### Reading a table of band gaps for crystals of space group R-3c that contain oxygen

We calculated the band gaps of 6 crystals of space group R-3c that contain oxygen with PBE, running the calculations in VASP. The table gathers the results. The structures used here were relaxed beforehand with LDA, another method. The mean atomic mass in the table is not a result of the calculations. It follows directly from the chemical formula.

```
crystal  band gap (eV)  mean atomic mass (u)
LiNO3            3.213                    14
Ca3W2O9          3.251                    45
Sr3W2O9          3.313                    55
In2O3            1.445                    56
Ba3W2O9          3.436                    66
W2Pb3O9          2.711                    81
```

Scanning the band gap column, you will find the largest value for Ba3W2O9, at 3.436 eV, and the smallest for In2O3, at 1.445 eV. It is worth checking whether band gap and mean atomic mass are related. In this table they show no clear connection.